Computed density and volume per atom in crystals of space group C2/m that contain nitrogen

In this table you will find 8 crystals of space group C2/m that contain nitrogen. I computed their density and volume per atom with PBE, running GPAW 26.7.0. The mean atomic mass in the table is not a result of the calculations. It follows directly from the formula.

| crystal | density (g/cm³) | mean atomic mass (u) | volume per atom (Å³) |
|---|---|---|---|
| ScBN2 | 3.73 | 20.9 | 9.3 |
| ZrSi3Ge2N8 | 5.12 | 30.9 | 10.0 |
| SiGe4SnN8 | 6.19 | 39.2 | 10.5 |
| Hf5NbN6 | 12.73 | 89.1 | 11.6 |
| Zr2Hf5N7 | 11.74 | 83.8 | 11.9 |
| Zr5HfN6 | 8.29 | 59.9 | 12.0 |
| YSc5N6 | 4.58 | 33.1 | 12.0 |
| ScIn7N8 | 7.81 | 60.0 | 12.8 |

At one end of the range in density stands Hf5NbN6 with 12.73 g/cm³, at the other ScBN2 with 3.73 g/cm³. On the whole, crystals with a higher mean atomic mass also have a higher density, though the rule is not strict.

I would point to YSc5N6 and ZrSi3Ge2N8 as a case that goes against this. Although YSc5N6 has the higher mean atomic mass (33.1 u, compared with 30.9 u), its density (4.58 g/cm³) is lower than that of ZrSi3Ge2N8 (5.12 g/cm³). Although the atoms of YSc5N6 are heavier, it is less dense than ZrSi3Ge2N8. The reason is that they take up more room, 12.0 Å³ per atom against 10.0 Å³. Of the crystals in the table, 3 contain hafnium. Their mean density is 10.92 g/cm³, against 5.49 g/cm³ for the remaining ones.